Each row holds one of 13 crystals that contain lithium, together with its elastic constant C13, elastic constant C11 and mean nearest-neighbour distance. The values come from PET-MAD-S 1.6+D3(BJ) calculations run in UPET.

| crystal | C13 (GPa) | C11 (GPa) | mean nearest-neighbour distance (Å) |
|---|---|---|---|
| Li2VBiO6 (R3) | 70.7 | 200 | 1.88 |
| NaLiHfMoO6 (R3) | 57.9 | 182 | 1.96 |
| NaLiZrMoO6 (R3) | 55.7 | 170 | 1.96 |
| LiBiNF (R3m) | 25.0 | 103 | 2.14 |
| LiSbS2 (P-3m1) | 21.7 | 97 | 2.70 |
| BaLiTeF (P4/nmm) | 28.2 | 85 | 2.71 |
| LiIn3P2Te2 (P-4m2) | 31.2 | 83 | 2.61 |
| LiGaTeS (R3m) | 17.1 | 71 | 2.35 |
| LiLaBr4 (R-3m) | 22.4 | 65 | 3.00 |
| NaLiSe (P4/nmm) | 17.2 | 57 | 2.70 |
| LiAsBr4 (R-3m) | 31.4 | 49 | 2.72 |
| Li3BiTe3 (R3c) | 11.3 | 39 | 2.75 |
| K5LiS3 (P-62m) | 1.6 | 34 | 2.80 |

A higher elastic constant C13 usually goes with a higher elastic constant C11 in this table, with some exceptions. One exception is LiAsBr4: its elastic constant C13 is higher than that of LiSbS2 (31.4 GPa against 21.7 GPa), yet its elastic constant C11 is lower, at 49 GPa against 97 GPa.